Gathered in the table are 14 crystals that contain iodine, together with their band gap and volume per atom as calculated with GPAW 26.7.0 using WC. The column of mean atomic masses derives from the formulas and not from the calculations.

```
crystal,band gap (eV),mean atomic mass (u),volume per atom (Å³)
Sc3C2I (P-3m1),0.16,48,16.508
Li3ICl2 (I4/mmm),4.43,36,20.107
Cu2ICl (P-4m2),0.67,72,22.570
Li2IBr (P4/mmm),4.40,55,23.226
LiI (rock salt),4.31,67,25.962
SrIF (P4/nmm),4.33,78,26.016
CuI (wurtzite),1.16,95,26.684
CuI (zinc blende),1.12,95,26.686
Zn2AsI (R3m),0.28,83,26.740
SrLi4Se2I2 (P4/mmm),2.06,59,27.706
BaIF (P4/nmm),3.77,94,27.988
Mg4PI5 (P-62m),1.29,76,34.342
CaI2 (rutile),3.23,98,41.289
CsSnI3 (cubic perovskite),0.16,126,46.944
```

At one end of the range of volumes per atom stands CsSnI3 with 46.944 Å³, at the other Sc3C2I with 16.508 Å³. In most of these crystals a higher mean atomic mass is matched by a larger volume per atom, although this holds as a tendency rather than a rule. One departure from the trend concerns CuI (wurtzite) and Mg4PI5. Although the mean atomic mass of CuI (wurtzite) is higher, at 95 u compared with 76 u, its volume per atom is smaller, 26.684 Å³ against 34.342 Å³.